For 12 crystals of space group R-3m that contain oxygen, we compute the minimum optical phonon frequency, elastic constant C13, heat capacity at 300 K and lattice parameter a with PET-OMAD-S, using UPET 0.3.1, and collect the results in the table below.

| crystal | min. optical phonon at Γ (cm⁻¹) | C13 (GPa) | isobaric heat capacity at 300 K (J/(K·mol of atoms)) | a (Å) |
|---|---|---|---|---|
| Ba2CuIO2 | 39.3 | 26.4 | 22.9 | 4.3137 |
| CoPdO2 | 153.4 | 146.9 | 17.9 | 2.8130 |
| Ba2CuClO2 | 41.6 | 30.6 | 22.7 | 4.2557 |
| YCuO2 | 139.1 | 89.0 | 20.3 | 3.5124 |
| CaHgO2 | 120.8 | 52.5 | 21.0 | 3.5602 |
| GaCuO2 | 121.2 | 102.2 | 19.6 | 2.9713 |
| NaRhO2 | 172.6 | 70.8 | 20.1 | 3.1205 |
| MgZnO2 | 174.3 | 97.4 | 20.6 | 3.0058 |
| NaInO2 | 142.8 | 39.5 | 21.4 | 3.2439 |
| KYO2 | 102.2 | 31.4 | 22.0 | 3.4358 |
| Ba2CuBrO2 | 40.6 | 30.0 | 22.8 | 4.2802 |
| YOF | 132.3 | 99.4 | 21.3 | 3.7729 |

As a rule, the table shows a lower elastic constant C13 for crystals whose heat capacity at 300 K is higher. Compared with NaRhO2, YOF goes against the trend. It has a higher heat capacity at 300 K, 21.3 J/(K·mol of atoms) instead of 20.1 J/(K·mol of atoms), and still its elastic constant C13 of 99.4 GPa is higher than the 70.8 GPa of NaRhO2. Here only one element changes, each time to the one below it in the same group, and the heat capacity at 300 K grows every time (Ba2CuClO2 22.7 J/(K·mol of atoms), Ba2CuBrO2 22.8 J/(K·mol of atoms), Ba2CuIO2 22.9 J/(K·mol of atoms)).